I used the unnamed code with PBE to calculate the mean nearest-neighbour distance, minimum optical phonon frequency and minimum direct gap of 10 crystals that contain potassium, and the table lists the results.

| crystal | mean nearest-neighbour distance (Å) | min. optical phonon at Γ (cm⁻¹) | minimum direct gap (eV) |
|---|---|---|---|
| CsKPdBr4 (Pmmm) | 2.80 | 42 | 1.30 |
| K4ZnBiAs (R3m) | 3.05 | 25 | 0.53 |
| K2NaInAs2 (Ibam) | 3.03 | 66 | 0.61 |
| CsK5S6 (Amm2) | 2.69 | 56 | 1.69 |
| KSbS2 (R-3m) | 2.91 | 37 | 1.41 |
| KBrO3 (R3m) | 1.92 | 63 | 3.99 |
| KNbO3 (Amm2) | 2.07 | 42 | 3.10 |
| KNbO3 (P4mm) | 2.10 | −117 | 2.48 |
| KTi2AlO6 (P4/mmm) | 2.05 | −335 | 1.26 |
| KScF4 (I-4m2) | 2.07 | −127 | 6.13 |

- Crystals with a larger mean nearest-neighbour distance mostly have a smaller minimum direct gap.
- The tendency does not hold for CsK5S6 and KTi2AlO6. The mean nearest-neighbour distance is 2.69 Å for CsK5S6 and 2.05 Å for KTi2AlO6, so it is larger for CsK5S6, whereas the minimum direct gap of CsK5S6 (1.69 eV) is larger than that of KTi2AlO6 (1.26 eV).
- Of the crystals in the table, K4ZnBiAs has the largest mean nearest-neighbour distance (3.05 Å) and KBrO3 the smallest (1.92 Å).

Where the table gives a phonon frequency with a minus sign, the frequency is in fact imaginary. Such a mode means that the crystal is not stable in the form I computed.